Table of mean nearest-neighbour distance and layer spacing for sheets that contain tungsten

For 17 sheets that contain tungsten, mean nearest-neighbour distance and layer spacing were calculated with PET-OMat-S+D3(BJ) in UPET and are given in the table.

| crystal | form | mean nearest-neighbour distance (Å) | layer spacing (Å) |
|---|---|---|---|
| WTeS | 4 layers | 2.5239 | 6.4111 |
| W2MoS6 | 2 layers | 2.4042 | 6.1398 |
| W2SeS3 | 4 layers | 2.4272 | 6.2153 |
| WMoS4 | 3 layers | 2.4020 | 6.1319 |
| WMoSe3S | 4 layers | 2.4684 | 6.3504 |
| W2MoSe3S3 | 2 layers | 2.4448 | 6.3535 |
| W2TeSe3 | 2 layers | 2.5688 | 6.6450 |
| WMo3S8 | 2 layers | 2.3996 | 6.1224 |
| Cu2WSe2S2 | 2 layers | 2.2944 | 5.1590 |
| WMoSe4 | 4 layers | 2.5303 | 6.4131 |
| WSeS | 3 layers | 2.4482 | 6.3342 |
| WMoTe2S2 | 2 layers | 2.5047 | 6.7780 |
| W3MoSe2S6 | 2 layers | 2.4253 | 6.2201 |
| WS2 | 5 layers | 2.4077 | 6.1448 |
| WMo2Se6 | 2 layers | 2.5295 | 6.3872 |
| WMoO4 | 2 layers | 2.0467 | 5.0564 |
| WMoSe2S2 | 3 layers | 2.4422 | 6.3088 |

Of the crystals listed, WMoTe2S2 had the largest layer spacing, 6.7780 Å, and WMoO4 the smallest layer spacing, 5.0564 Å. In most pairs of crystals, the one with the larger mean nearest-neighbour distance also had the larger layer spacing. The comparison of WMoSe4 with WMoTe2S2 ran the other way. With 2.5303 Å against 2.5047 Å, WMoSe4 had the larger mean nearest-neighbour distance, yet its layer spacing of 6.4131 Å was smaller than the 6.7780 Å of WMoTe2S2. Of the crystals listed, 3 contain tellurium. Their mean layer spacing was 6.6114 Å, that of the others 6.0955 Å.